Volume per atom, shear modulus, elastic constant C44 and elastic constant C12 of elemental crystals

So what we're looking at is volume per atom, shear modulus, elastic constant C44 and elastic constant C12 for 9 elemental crystals, all calculated with PW91 in SIESTA 5.4.2.

| crystal | volume per atom (Å³) | shear modulus (GPa) | C44 (GPa) | C12 (GPa) |
|---|---|---|---|---|
| Ni (fcc) | 10.77 | 99.14 | 149.8 | 186.1 |
| Mn (bcc) | 10.95 | 49.75 | 130.2 | 241.8 |
| Ti (fcc) | 17.38 | 34.41 | 58.8 | 97.8 |
| Ti (P6/mmm) | 17.16 | 62.93 | 53.9 | 89.5 |
| Ag (fcc) | 18.07 | 27.70 | 46.0 | 81.9 |
| Zr (P6/mmm) | 23.05 | 45.12 | 34.0 | 76.3 |
| Li (bcc) | 19.91 | 4.21 | 13.2 | 13.3 |
| Nb (bcc) | 18.14 | 22.11 | 10.8 | 139.0 |
| In (bcc) | 28.24 | 2.47 | 6.2 | 31.9 |

The volume per atom spans from 10.77 Å³ for Ni up to 28.24 Å³ for In. Now compare volume per atom with elastic constant C44: crystals with a larger volume per atom mostly have a lower elastic constant C44. Not every crystal fits, though. Zr has a volume per atom of 23.05 Å³ against 18.14 Å³ for Nb, but its elastic constant C44, at 34.0 GPa, is higher than the 10.8 GPa of Nb.